Calculated density, band gap and mean nearest-neighbour distance of crystals that contain sulfur

Using the unnamed code with r2SCAN, we calculated the density, band gap and mean nearest-neighbour distance of 10 crystals that contain sulfur. The results are tabulated here. Mean atomic masses follow directly from the chemical formulae and were not computed.

```
crystal     structure  density (g/cm³)  band gap (eV)  mean nearest-neighbour distance (Å)  mean atomic mass (u)
MgZn5S6            Cm              3.7            2.9                               2.3399                  45.3
CdCu2SiS4      Pmn2_1              4.3            1.4                               2.2306                  49.5
BaCu2S2        I4/mmm              5.7            0.7                               2.5655                  65.7
CsS2           I4/mmm              3.1            0.0                               2.4606                  65.7
CdHgS2          P-4m2              6.1            0.6                               2.5503                  94.3
Hf2Si2SeS        P4mm              8.2            0.0                               2.6224                  87.4
BePbS2         I4/mcm              6.0            0.0                               2.3922                  70.1
Cd2TeS            R3m              5.3            0.5                               2.6206                  96.1
LiInSeS    I2_12_12_1              3.9            2.4                               2.4842                  58.2
BaTiSO2        P4/mmm              5.1            0.9                               2.2904                  49.9
```

A higher mean atomic mass mostly goes with a smaller band gap, though not in every case. An exception is CdHgS2, whose mean atomic mass of 94.3 u exceeds that of CsS2 (65.7 u), yet whose band gap (0.6 eV) is larger than that of CsS2 (0.0 eV).